# The lattice thermal conductivity at 300 K and elastic constant C44 of crystals of space group I-4

The table lists 9 crystals of space group I-4 with their lattice thermal conductivity at 300 K and elastic constant C44. All values were calculated with PBEsol in the unnamed plane-wave code.

```
crystal,lattice thermal conductivity at 300 K (W/(m K)),C44 (GPa)
Al4GaN5,94.67,172
Al4GaAs5,38.59,52
Zn2GeSnAs4,14.27,46
ZnCu2GeSe4,7.40,40
GaCuHg2S4,1.72,34
GaCuHg2Se4,1.59,29
ZnAu2GeTe4,0.77,25
ZnAg2GeTe4,2.07,24
Tl2CuAgTe4,2.84,20
```

Of all crystals in the table, Al4GaN5 has the highest elastic constant C44 and Tl2CuAgTe4 the lowest. In general, a higher elastic constant C44 goes with a higher lattice thermal conductivity at 300 K.

An exception to the trend: GaCuHg2Se4 has a higher elastic constant C44 than Tl2CuAgTe4 (29 GPa against 20 GPa), but a lower lattice thermal conductivity at 300 K (1.59 W/(m K) against 2.84 W/(m K)). Of the crystals in the table, 4 contain gallium. They average 72 GPa in elastic constant C44. The remaining crystals average 31 GPa.